## Crystals of two elements: elastic constant C13 and minimum optical phonon frequency

Given: the elastic constant C13 and minimum optical phonon frequency of 11 crystals of two elements, as calculated with MACE-MPA-0 in MACE 0.3.16. The mean atomic mass follows directly from the formula and is not a calculated value.

| crystal | mean atomic mass (u) | C13 (GPa) | min. optical phonon at Γ (cm⁻¹) |
|---|---|---|---|
| Li7Mg (P-6m2) | 9.11 | 6.48 | 91.59 |
| Ga6O (R-3m) | 62.05 | 22.09 | 63.56 |
| MgTe (wurtzite) | 75.95 | 22.55 | 36.45 |
| Nb2S5 (I4/mmm) | 49.44 | 36.23 | -94.27 |
| Si5Pb (P3m1) | 57.94 | 48.19 | 56.22 |
| Zn3N2 (I4/mmm) | 44.83 | 78.60 | 96.18 |
| Co2Cu (CdI2 type) | 60.47 | 86.01 | 106.16 |
| CoRh (WC type) | 80.92 | 125.79 | 157.10 |
| TaB2 (I4_1/amd) | 67.52 | 179.14 | 155.94 |
| Nb5C6 (P6_3/mcm) | 48.78 | 185.60 | 106.48 |
| Ni4Re (I4/m) | 84.20 | 202.34 | 165.06 |

Crystals with a higher minimum optical phonon frequency mostly have a higher elastic constant C13. Compare Li7Mg and Nb2S5: Li7Mg has the higher minimum optical phonon frequency (91.59 cm⁻¹, -94.27 cm⁻¹), but the lower elastic constant C13 (6.48 GPa, 36.23 GPa). With almost equal minimum optical phonon frequency, 106.16 cm⁻¹ for Co2Cu and 106.48 cm⁻¹ for Nb5C6, the two still differ clearly in elastic constant C13, 86.01 GPa against 185.60 GPa. In the table, a negative frequency stands for an imaginary one. An imaginary frequency means that the structure is not stable in this form.